### Density of states near the Fermi level and net spin moment per atom across films with (0001) faces

Table of density of states near the Fermi level and net spin moment per atom for 7 films with (0001) faces. The calculations were done in GPAW 26.7.0 with PBE. Structures come from an earlier relaxation with PBEsol.

| crystal | crystal structure | film | DOS within 0.2 eV of the Fermi level (states/eV per atom) | net moment per atom (μB) |
|---|---|---|---|---|
| CrSn2(0001) | – | 10 Å, Cr at the surface | 0.8 | 0.982 |
| Fe3Ge(0001) | P6_3/mmc | 4.2 Å | 1.0 | 1.692 |
| CrMoSn4(0001) | – | 10 Å, Mo at the surface | 0.8 | 0.484 |
| Mn3Sn(0001) | P6_3/mmc | 4.2 Å | 1.3 | 2.073 |
| Co(0001) | P6_3/mmc | 9.9 Å | 0.9 | 1.611 |
| CoPd(0001) | – | 8 Å, Pd at the surface | 1.0 | 0.943 |
| GaFe3(0001) | P6_3/mmc | 6.2 Å | 1.0 | 1.665 |

On the whole, crystals with a larger net spin moment per atom also have a higher density of states near the Fermi level, though not every pair follows this. Not every pair follows it. For Co(0001) the net spin moment per atom is 1.611 μB and for CoPd(0001) it is 0.943 μB, but the density of states near the Fermi level of Co(0001) (0.9 states/eV per atom) is lower than that of CoPd(0001) (1.0 states/eV per atom). Mn3Sn(0001) comes out with the largest net spin moment per atom, 2.073 μB. The smallest net spin moment per atom belongs to CrMoSn4(0001), at 0.484 μB.